All of the numbers in the following table come from calculations with PET-OMAD-S+D3(BJ), run in UPET 0.3.1. They give the Young's modulus, volume per atom, Poisson's ratio and transverse speed of sound of 15 crystals that contain zinc.

| crystal | structure | Young's modulus (GPa) | volume per atom (Å³) | Poisson's ratio | transverse speed of sound (km/s) |
|---|---|---|---|---|---|
| ZnBeS2 | Pmc2_1 | 116 | 16.1 | 0.282 | 3.559 |
| BaSrZnMoO6 | F-43m | 177 | 12.5 | 0.306 | 3.254 |
| MgZnW2O8 | P2 | 164 | 10.8 | 0.324 | 2.871 |
| Zn3AlGaN4 | Cc | 76 | 13.8 | 0.374 | 2.442 |
| Zn3GaBN4 | Cc | 81 | 12.0 | 0.354 | 2.421 |
| ZnSe | P6_222 | 92 | 19.4 | 0.300 | 2.401 |
| Mg2ZnCdS4 | P3m1 | 50 | 21.6 | 0.371 | 2.309 |
| ZnGeSb2 | I-42d | 65 | 27.1 | 0.304 | 2.060 |
| Zn4Te3Se | Pmm2 | 64 | 25.6 | 0.314 | 2.035 |
| Zn5CdTe3Se3 | P3m1 | 57 | 25.2 | 0.334 | 1.907 |
| ZnIn2Se4 | Ama2 | 51 | 25.2 | 0.287 | 1.863 |
| MgZn2CdTe4 | Pm | 46 | 29.6 | 0.337 | 1.775 |
| ZnCd2Se3 | Imm2 | 48 | 25.2 | 0.363 | 1.753 |
| ZnCd3Se4 | Pc | 44 | 25.7 | 0.373 | 1.666 |
| Zn3Cd2HgTe3Se3 | P31m | 40 | 27.1 | 0.370 | 1.522 |

- If we sort the table by transverse speed of sound, ZnBeS2 comes out on top with 3.559 km/s, and Zn3Cd2HgTe3Se3 sits at the bottom with 1.522 km/s.
- The transverse speed of sound and the Young's modulus generally go up together here: where the transverse speed of sound is higher, the Young's modulus is usually higher too.
- We should not expect the rule to hold for every pair. For Zn3AlGaN4 and ZnSe, the transverse speed of sound values are 2.442 km/s and 2.401 km/s, so Zn3AlGaN4 has the higher one, but the Young's modulus values are 76 GPa and 92 GPa, and the Young's modulus of Zn3AlGaN4 is lower.
- It can also help to split the table into groups. The 6 crystals that contain cadmium have a mean transverse speed of sound of 1.822 km/s, while the rest have a mean of 2.545 km/s.